For this exercise we took 9 crystals that contain magnesium and calculated their band gaps with G0W0@PBE, using VASP. The results are in the table. The structures used here came from an earlier relaxation with PBE. Note for beginners: the mean atomic mass was obtained from the chemical formula alone, not from the calculations.

| crystal | mean atomic mass (u) | band gap (eV) |
|---|---|---|
| Mg4SiGe (R-3m) | 33 | 0.543 |
| MgCd3O4 (P3m1) | 53 | 0.614 |
| MgPbO3 (R3c) | 56 | 1.537 |
| MgGa2SiO6 (P-6m2) | 29 | 1.860 |
| MgZn3O4 (Amm2) | 36 | 2.639 |
| Mg3ZnO4 (P4/mmm) | 25 | 4.354 |
| BaMgTi2O6 (Pmm2) | 35 | 4.733 |
| Mg3ZnO4 (Cmmm) | 25 | 5.257 |
| MgF2 (Imma) | 21 | 11.004 |

The largest band gap in the table belonged to MgF2, with 11.004 eV, and the smallest to Mg4SiGe, with 0.543 eV. The band gap and the mean atomic mass tended to move in opposite directions. Crystals whose band gap was larger mostly had a mean atomic mass that was lower. The trend breaks for MgPbO3 and Mg4SiGe. Although the band gap of MgPbO3 is larger (1.537 eV, compared with 0.543 eV for Mg4SiGe), the mean atomic mass of MgPbO3 is higher (56 u, compared with 33 u). We found a further exception when we compared BaMgTi2O6 with MgGa2SiO6. The band gap of BaMgTi2O6 was larger, at 4.733 eV against 1.860 eV, while its mean atomic mass was higher, at 35 u against 29 u.